# Crystals that contain selenium compared by band gaps

This table covers 17 crystals that contain selenium. Its columns give the band gaps, computed with PBEsol using FLEUR. All structures had already been relaxed with r2SCAN. The values here were calculated on those structures. Keep in mind that the mean atomic mass is not computed. It is fixed by the formula.

```
crystal               mean atomic mass (u)  band gap (eV)
YSe (rock salt)                         84           0.00
Hg4TeSe2S (P4/mmm)                     140           0.00
Ta3WSe8 (Cmmm)                         113           0.00
Sn8Se5S3 (C2/m)                         90           0.00
Hg3TeSe2 (P-3m1)                       148           0.00
PtGe3TeSe3 (P4/mmm)                     97           0.00
Cd5Te2SeS2 (R3m)                        96           0.00
Mn2TeSe (P4/mmm)                        79           0.16
GeSnSeS (R3m)                           76           0.29
Pb2SeS (Pmn2_1)                        131           0.32
Cd4SeS3 (P3m1)                          78           0.68
CuBSe2 (I-42d)                          58           1.37
Na3SbSeS3 (R3m)                         46           1.70
Ca3SeS2 (P-3m1)                         44           2.03
Be2TeSe (I-42d)                         56           2.10
CaMg3Se4 (Cm)                           54           2.43
Li2Se (antifluorite)                    31           2.83
```

Now compare the mean atomic mass with the band gap. Crystals whose mean atomic mass is higher mostly have a smaller band gap. This is a tendency, not a strict rule. Compare Pb2SeS with YSe. The mean atomic mass is 131 u for Pb2SeS and 84 u for YSe. The band gap is 0.32 eV for Pb2SeS and 0.00 eV for YSe. So here the trend breaks, since the band gap of Pb2SeS is larger.

With PBEsol, the calculated band gaps usually come out smaller than measured. A word of caution. Some of these crystals exist only on paper. Calculations of this kind cannot tell whether they can be made.